For 10 films with (001) faces, mean nearest-neighbour distance, surface energy and work function were calculated with PBE, using SIESTA 5.4.2. The results are tabulated below.

| crystal | crystal structure | film | mean nearest-neighbour distance (Å) | surface energy (J/m²) | work function (eV) |
|---|---|---|---|---|---|
| Ba2CuO3(001) | Immm | 6.5 Å | 2.2279 | 0.47 | 1.25 |
| CrF2(001) | P2_1/c | 7.1 Å | 1.9756 | 0.89 | 4.59 |
| CaSi(001) | Cmcm | 3.9 Å | 2.6960 | 0.90 | 2.43 |
| MgZn(001) | C2/m | 18.4 Å | 2.7651 | 0.96 | 3.14 |
| Al(001) | fcc | 22.2 Å | 2.8558 | 1.03 | 4.08 |
| In3Ru(001) | P4_2/mnm | 7.2 Å | 2.7335 | 1.28 | 3.88 |
| NbC(001) | rock salt | 6.7 Å | 2.1739 | 1.51 | 3.34 |
| Cu(001) | fcc | 3.6 Å | 2.5142 | 1.82 | 4.64 |
| NiSi(001) | Pnma | 11.1 Å | 2.2964 | 2.04 | 4.34 |
| VPt2(001) | Immm | 4.2 Å | 2.7354 | 2.49 | 5.22 |

A higher surface energy generally goes with a larger work function, though not in every case. An exception: NbC(001) has a higher surface energy than CrF2(001) (1.51 J/m², 0.89 J/m²), while its work function of 3.34 eV is smaller than the 4.59 eV of CrF2(001). Work function ranges from 1.25 eV for Ba2CuO3(001) to 5.22 eV for VPt2(001).